Table of volume per atom, maximum zone-centre phonon frequency without LO shift, formation energy and density for crystals that contain nickel

Calculations with SevenNet-l3i5 in SevenNet 0.13.0 provided the volume per atom, maximum zone-centre phonon frequency without LO shift, formation energy and density of the 10 crystals that contain nickel listed here.

\begin{tabular}{lrrrr}
\hline
crystal & volume per atom (Å³) & max. phonon at Γ, no LO shift (cm⁻¹) & formation energy (eV/atom) & density (g/cm³) \\
\hline
AlNi2Se2 (I4/mmm) & 17.006 & 223.8 & -0.09 & 5.90 \\
Fe2CoNi (Heusler) & 10.748 & 252.8 & -0.07 & 8.86 \\
NiMo (P2/m) & 13.302 & 266.6 & 0.02 & 9.65 \\
NiCuAgPt (Pmmm) & 14.115 & 232.6 & 0.04 & 12.51 \\
Mn2CdNi4Si (R-3m) & 12.591 & 344.0 & -0.22 & 8.00 \\
Al6CoNiRu (P3m1) & 15.549 & 328.8 & -0.39 & 4.52 \\
TiNi3PtSi (P3m1) & 12.778 & 384.2 & -0.53 & 9.68 \\
AlCoNiRe (P4mm) & 12.385 & 355.8 & -0.18 & 11.09 \\
NiPd2PtSi4 (Pm) & 14.492 & 360.7 & -0.55 & 8.29 \\
Co2NiCu3 (P4/mmm) & 11.394 & 323.1 & 0.10 & 8.92 \\
\hline
\end{tabular}

In this set, NiPd2PtSi4 has the lowest formation energy, −0.55 eV/atom, and Co2NiCu3 the highest, 0.10 eV/atom. In general, the maximum zone-centre phonon frequency without LO shift is lower where the formation energy is higher. The tendency fails for Co2NiCu3 and AlNi2Se2. Although Co2NiCu3 has the higher formation energy, 0.10 eV/atom against −0.09 eV/atom, its maximum zone-centre phonon frequency without LO shift of 323.1 cm⁻¹ is higher than the 223.8 cm⁻¹ of AlNi2Se2. AlCoNiRe is also an exception: its formation energy is higher than that of Al6CoNiRu (−0.18 eV/atom against −0.39 eV/atom), yet its maximum zone-centre phonon frequency without LO shift is higher (355.8 cm⁻¹ against 328.8 cm⁻¹). Averaged over the 3 crystals that contain silicon, the formation energy is −0.43 eV/atom, compared with −0.08 eV/atom for the rest.